Here are 12 crystals of space group P2/m. The columns show mean nearest-neighbour distance, lattice parameter c and Fermi velocity. These are calculated values. The method is PBE, and the program is GPAW. The atomic mass values are not results of the calculations. They follow from the composition in the formula.

| crystal | mean nearest-neighbour distance (Å) | c (Å) | mean atomic mass (u) | mean Fermi velocity (×10⁵ m/s) |
|---|---|---|---|---|
| AlNiCu2 | 2.519 | 4.3754 | 53 | 5.344 |
| MnFe3 | 2.433 | 4.7074 | 56 | 2.629 |
| AlCu2Ag | 2.695 | 4.6236 | 65 | 9.029 |
| AlInCu2 | 2.643 | 4.8725 | 67 | 10.182 |
| Ti2RuMo | 2.611 | 5.2054 | 73 | 3.549 |
| Ni3Pt | 2.500 | 4.4438 | 93 | 2.852 |
| NiPtMo2 | 2.675 | 4.7526 | 111 | 4.353 |
| NiIrRu2 | 2.651 | 4.6160 | 113 | 3.694 |
| TaNbMo2 | 2.766 | 5.3589 | 116 | 5.830 |
| Ta2VMn | 2.630 | 5.2207 | 117 | 3.689 |
| TaVRe2 | 2.675 | 5.1821 | 151 | 5.431 |
| TaRe2Mo | 2.717 | 5.2318 | 162 | 5.302 |

A larger mean nearest-neighbour distance mostly goes with a higher Fermi velocity. The link is not strict. Not every pair fits. TaRe2Mo has the larger mean nearest-neighbour distance, 2.717 Å compared with 2.643 Å for AlInCu2. Its Fermi velocity, 5.302 ×10⁵ m/s, is lower than the 10.182 ×10⁵ m/s of AlInCu2.

A further exception follows. For NiIrRu2, the mean nearest-neighbour distance is 2.651 Å. For AlNiCu2, it is 2.519 Å. So NiIrRu2 has the larger mean nearest-neighbour distance. But the Fermi velocity of NiIrRu2 is lower, at 3.694 ×10⁵ m/s against 5.344 ×10⁵ m/s for AlNiCu2. Compare AlInCu2 with NiIrRu2. The mean nearest-neighbour distance is almost equal, 2.643 Å against 2.651 Å. The Fermi velocity is not: 10.182 ×10⁵ m/s against 3.694 ×10⁵ m/s.